## Elastic constant C12, volume per atom and minimum direct gap of crystals of space group R-3m

Below are the elastic constant C12, volume per atom and minimum direct gap of 10 crystals of space group R-3m. They were calculated with PBEsol. The program was the unnamed code.

| crystal | C12 (GPa) | volume per atom (Å³) | minimum direct gap (eV) |
|---|---|---|---|
| ZrSi5N8 | 141 | 9.223 | 1.5 |
| Si5PbN8 | 133 | 9.400 | 1.0 |
| Mg3ZnGe2O8 | 115 | 10.156 | 2.3 |
| Sc3GaN4 | 128 | 10.700 | 1.5 |
| SrNiF6 | 45 | 12.085 | 1.4 |
| Cu3AgO2 | 68 | 13.751 | 0.8 |
| Ba3Ta2O8 | 44 | 17.061 | 4.6 |
| NaSbSe2 | 23 | 25.333 | 0.9 |
| K4BrCl3 | 10 | 31.549 | 4.5 |
| Cs4ZrHfI12 | 7 | 42.590 | 1.7 |

Where the elastic constant C12 is higher, the volume per atom is usually smaller. Sc3GaN4 and Mg3ZnGe2O8 go against this tendency. The elastic constant C12 of Sc3GaN4 is higher, at 128 GPa against 115 GPa. Yet its volume per atom is larger, at 10.700 Å³ against 10.156 Å³. The elastic constant C12 ranges from 7 GPa for Cs4ZrHfI12 to 141 GPa for ZrSi5N8. The 3 crystals that contain nitrogen have a mean elastic constant C12 of 134 GPa. The remaining crystals have a mean of 45 GPa.